**Calculated density, mean nearest-neighbour distance and band gap of crystals of three elements**

The density, mean nearest-neighbour distance and band gap of 9 crystals of three elements were calculated with HSE06 by means of VASP. The values are reported in the table below. No calculation enters the mean atomic mass, which is fixed by the formula of each crystal.

\begin{tabular}{lrrrrr}
\hline
crystal & structure & density (g/cm³) & mean atomic mass (u) & mean nearest-neighbour distance (Å) & band gap (eV) \\
\hline
AlCuTe2 & Ama2 & 5.2 & 86.4 & 2.5851 & 0.7 \\
NaLi2Sb & Heusler & 3.4 & 39.7 & 2.9435 & 1.2 \\
AlWO4 & C2/m & 7.7 & 45.8 & 1.8976 & 2.4 \\
B2SbAs & P3m1 & 5.8 & 54.6 & 2.1188 & 1.2 \\
Mg3PN & Pm-3m & 2.7 & 23.6 & 2.2441 & 2.5 \\
ZrHfO4 & I4\_1/a & 8.4 & 55.6 & 2.0541 & 6.0 \\
TiZnO3 & I4/mcm & 5.2 & 32.2 & 1.9715 & 3.1 \\
Ga4SbAs3 & P6\_3mc & 5.3 & 78.2 & 2.4841 & 0.9 \\
Nb6AlSn & Pm-3 & 8.2 & 87.9 & 2.6016 & 0.0 \\
\hline
\end{tabular}

The largest mean nearest-neighbour distance in the table is found for NaLi2Sb (2.9435 Å), and the smallest mean nearest-neighbour distance for AlWO4 (1.8976 Å). As a rule, though not without exceptions, the crystals with the larger band gaps are those with the smaller mean nearest-neighbour distances. Comparison of NaLi2Sb with AlCuTe2 shows a departure from this pattern. The band gap of NaLi2Sb is larger (1.2 eV compared with 0.7 eV), whereas its mean nearest-neighbour distance is larger (2.9435 Å compared with 2.5851 Å). A further exception is provided by ZrHfO4 and AlWO4. The larger band gap is found for ZrHfO4 (6.0 eV against 2.4 eV), yet its mean nearest-neighbour distance of 2.0541 Å is larger than the 1.8976 Å obtained for AlWO4.